The table lists the maximum shift of a host atom and defect formation energy of 14 point defects in crystals that contain magnesium. We calculate all values with MACE-MPA-0 in MACE.

| crystal | crystal structure | defect | max. shift of a host atom (Å) | defect formation energy (eV) |
|---|---|---|---|---|
| Mg2SiGeO6 | Cm | Mg vacancy (6-fold site), cell of 29 atoms | 0.199 | 7.5 |
| Mg3In | Cu3Au type | In interstitial, cell of 33 atoms | 0.455 | 1.9 |
| MgB2 | P6/mmm | O interstitial, cell of 25 atoms | 0.225 | −2.4 |
| MgZn2CdO4 | P3m1 | Mg interstitial, cell of 33 atoms | 1.210 | −0.5 |
| Mg3Zn2CdO6 | Cm | Mg-on-Zn antisite (site 2 of 2), cell of 36 atoms | 0.029 | −2.4 |
| YMg2 | P6_3/mmc | Y-on-Mg antisite (site 1 of 2), cell of 36 atoms | 0.105 | 0.3 |
| Mg2Sc | P6_3/mmc | Mg vacancy, cell of 23 atoms | 0.046 | 1.1 |
| Mg3SeS2 | I-4m2 | Mg interstitial, cell of 31 atoms | 0.218 | 1.7 |
| NaMgAs | P4/nmm | As interstitial, cell of 49 atoms | 0.604 | 1.5 |
| Mg | R-3m | Mg vacancy (site 2 of 2), cell of 26 atoms | 0.029 | 0.8 |
| Mg6SbAs3 | Cm | Mg vacancy (site 6 of 6), cell of 29 atoms | 0.730 | 1.5 |
| MgTe | NiAs type | O interstitial, cell of 49 atoms | 0.828 | −1.6 |
| LiMgN | Pnma | Li-on-Mg antisite, cell of 24 atoms | 0.180 | 1.1 |
| Mg2BeSeS2 | P3m1 | Se-on-S antisite (next to 3 Be and 1 Mg), cell of 24 atoms | 0.108 | 0.0 |

Sorting the crystals by maximum shift of a host atom does not bring the defect formation energy into any clear order.

Each defect is neutral, and its energy refers to exchange of atoms with the pure elements.